The table below collects the Fermi velocity, degree of spin polarisation near the Fermi level and maximum atomic spin moment of 11 crystals that contain cobalt, all of which were calculated at the LDA level with FLEUR. Before these calculations, all structures were relaxed using PBEsol.

\begin{tabular}{lrrrr}
\hline
crystal & structure & mean Fermi velocity (×10⁵ m/s) & degree of spin polarisation (\%) & max. spin moment of an atom (μB) \\
\hline
TaCoW2 & F-43m & 2.774 & 3.3 & 0.938 \\
VCo3 & I4/mmm & 2.073 & 4.3 & 0.586 \\
AlCoCu2 & R-3m & 3.234 & 47.6 & 1.476 \\
CoNiCu2 & R-3m & 2.854 & 51.3 & 1.445 \\
MnFeCoPd & Pmmm & 2.759 & 53.1 & 3.293 \\
CoCuPt & P3m1 & 3.642 & 61.7 & 1.679 \\
AlCo3 & Fm-3m & 1.752 & 65.6 & 1.578 \\
CoNi2Cu & P2/m & 2.300 & 69.6 & 1.574 \\
CoNiPd & P3m1 & 3.024 & 69.9 & 1.780 \\
CoNi3 & R-3m & 2.860 & 72.0 & 1.610 \\
CoNi2Pd & P2/m & 2.467 & 76.9 & 1.739 \\
\hline
\end{tabular}

The data suggest that the degree of spin polarisation near the Fermi level is generally higher in crystals whose maximum atomic spin moment is larger. A counterexample is provided by MnFeCoPd, whose maximum atomic spin moment is larger than that of CoNi3 (3.293 μB against 1.610 μB) while its degree of spin polarisation near the Fermi level is lower (53.1 % against 72.0 %). A further exception is found in CoCuPt and CoNi2Cu: CoCuPt has the larger maximum atomic spin moment (1.679 μB against 1.574 μB), yet its degree of spin polarisation near the Fermi level of 61.7 % is lower than the 69.6 % of CoNi2Cu.